Here are formation energy and net spin moment per atom for 17 crystals that contain lithium. Every value was calculated with PBE, using Quantum ESPRESSO.

<table>
<tr><th>crystal</th><th>structure</th><th>formation energy (eV/atom)</th><th>net moment per atom (μB)</th></tr>
<tr><td>LiMnF3</td><td>P6_322</td><td>-2.6471</td><td>1.000</td></tr>
<tr><td>Li3CuF6</td><td>P2_1/c</td><td>-2.3232</td><td>0.200</td></tr>
<tr><td>LiNbMnO4</td><td>P4_322</td><td>-2.2145</td><td>0.714</td></tr>
<tr><td>LiTl2FeF6</td><td>P-3m1</td><td>-2.1970</td><td>0.500</td></tr>
<tr><td>LiNiP3O9</td><td>R3</td><td>-1.9544</td><td>0.143</td></tr>
<tr><td>LiFePO4</td><td>Pnma</td><td>-1.9374</td><td>0.571</td></tr>
<tr><td>NaLiCuW2O8</td><td>P1</td><td>-1.8809</td><td>0.077</td></tr>
<tr><td>LiFePO4</td><td>R-3</td><td>-1.8621</td><td>0.000</td></tr>
<tr><td>Li3V2SbO6</td><td>C2/m</td><td>-1.8471</td><td>0.333</td></tr>
<tr><td>Li2InFeO4</td><td>I-4m2</td><td>-1.6229</td><td>0.000</td></tr>
<tr><td>Li3Ni2SbO6</td><td>C2/c</td><td>-1.3455</td><td>0.333</td></tr>
<tr><td>Li3Ni3RuO8</td><td>R-3m</td><td>-1.1622</td><td>0.220</td></tr>
<tr><td>LiTi2Te4</td><td>spinel</td><td>-0.7140</td><td>0.134</td></tr>
<tr><td>LiFe6P4</td><td>P-6m2</td><td>-0.5304</td><td>0.554</td></tr>
<tr><td>LiMn2InTe4</td><td>I-42m</td><td>-0.3973</td><td>0.000</td></tr>
<tr><td>LiFe3Co3Si4</td><td>R3m</td><td>-0.3724</td><td>0.517</td></tr>
<tr><td>LiFe3Co3Si3Ge</td><td>R3m</td><td>-0.3177</td><td>0.528</td></tr>
</table>

In this table, net spin moment per atom and formation energy don't appear to be related in any clear way.